Below are calculated values of the bulk modulus and net spin moment per atom for 7 crystals of two elements. The method is PBEsol, and the program is the unnamed code.

| crystal | bulk modulus (GPa) | net moment per atom (μB) |
|---|---|---|
| VPt3 (Cu3Au type) | 273.7 | 0.313 |
| Mn5B2 (C2/c) | 271.6 | 0.255 |
| FeNi3 (Cu3Au type) | 228.1 | 1.177 |
| Ni7Pd (Fm-3m) | 221.6 | 0.607 |
| FeNi (P4/mmm) | 206.0 | 1.575 |
| GdCu (CsCl type) | 72.5 | 3.574 |
| GdAg (CsCl type) | 68.4 | 3.601 |

Of all crystals in the table, VPt3 has the highest bulk modulus, at 273.7 GPa. The lowest bulk modulus belongs to GdAg, at 68.4 GPa. In most cases, a higher bulk modulus goes with a smaller net spin moment per atom. The tendency fails for VPt3 and Mn5B2. Of the two, VPt3 has the higher bulk modulus, with 273.7 GPa against 271.6 GPa. But the net spin moment per atom of VPt3 is larger: 0.313 μB against 0.255 μB.